## Crystals of space group C2/c: effective hole mass and effective electron mass

Below are 6 crystals of space group C2/c with their effective hole mass and effective electron mass. All values are calculated: PBEsol, run in VASP.

```
crystal    hole mass (mₑ)  electron mass (mₑ)
HfSiO4              2.071                 0.7
BiSbO4              4.300                 0.7
CdSi2SnO6           1.257                 2.0
NaCdBO3             1.528                 0.4
Sc3InN4             0.567                 0.4
SbO2                1.265                 0.8
```

Sorting by effective electron mass gives no clear order in the effective hole mass.